Tabulated density, lattice parameter a and minimum direct gap for crystals with the rock-salt structure

Each of the 13 crystals with the rock-salt structure in the table has been treated with PW91 in GPAW, and the density, lattice parameter a and minimum direct gap given there are the results of these calculations.

```
crystal  density (g/cm³)  a (Å)  minimum direct gap (eV)
CaS                 2.57  5.709                    3.200
SrSe                4.44  6.294                    2.842
AlN                 4.02  4.075                    5.391
BaS                 4.22  6.436                    2.305
BaSe                4.86  6.661                    2.190
MgSe                4.11  5.505                    2.435
GaN                 7.09  4.281                    2.248
PbTe                7.92  6.547                    0.775
CaSe                3.74  5.959                    3.015
BaTe                5.00  7.062                    1.977
CaO                 3.31  4.830                    4.079
SrTe                4.73  6.713                    2.523
MgO                 3.49  4.248                    4.564
```

Broadly speaking, density and minimum direct gap move in opposite directions: the crystals whose density is higher mostly show a smaller minimum direct gap. Counter to this trend, the density of AlN (4.02 g/cm³) is higher than that of CaS (2.57 g/cm³), and yet the minimum direct gap of AlN (5.391 eV) is larger than that of CaS (3.200 eV). Of the crystals listed, 3 contain calcium. Their mean density is 3.21 g/cm³, against 4.99 g/cm³ for the remainder.